The following table gives band gap and volume per atom for 6 crystals of space group P3m1. The values were obtained from PBEsol calculations performed with SIESTA.

```
crystal    band gap (eV)  volume per atom (Å³)
CoRhBiAs           0.000                  17.2
InNi3AgBi          0.000                  15.4
NbMo2CN2           0.000                  10.3
Mg2ZnCdO4          0.888                  13.0
Al2AsP             1.539                  22.0
Zr2SiGeO8          3.508                  24.1
```

The table shows a tendency for band gap and volume per atom to increase together: where the band gap is larger, the volume per atom is mostly larger. The tendency does not hold for Mg2ZnCdO4 compared with CoRhBiAs. Although the band gap of Mg2ZnCdO4 is larger, 0.888 eV as opposed to 0.000 eV, its volume per atom of 13.0 Å³ is smaller than the 17.2 Å³ of CoRhBiAs.